# Calculated values of maximum atomic spin moment and maximum gap near the Fermi level across point defects in crystals that contain magnesium

We report the maximum atomic spin moment and maximum gap near the Fermi level of 6 point defects in crystals that contain magnesium. Every value results from a calculation with PBEsol in VASP. A preceding relaxation with r2SCAN provides the crystal structures used here.

```
crystal	crystal structure	defect	max. spin moment of an atom (μB)	max. gap near the Fermi level (eV)
Mg2SiSnO6	R3	Al-doped, cell of 70 atoms	0.04	3.6
MgCdC2O6	R-3	Li-doped, cell of 40 atoms	0.05	3.6
MgO2	Pa-3	Mg vacancy, cell of 23 atoms	0.17	3.3
MgO	wurtzite	Mg vacancy, cell of 47 atoms	0.39	3.1
MgGa2O4	Imma	Ga vacancy (4-fold site), cell of 27 atoms	0.57	2.0
MgZnGeO4	Imma	Cu-doped, cell of 28 atoms	0.60	0.8
```

The maximum gap near the Fermi level and the maximum atomic spin moment run in opposite directions: where the maximum gap near the Fermi level is larger, the maximum atomic spin moment is usually smaller.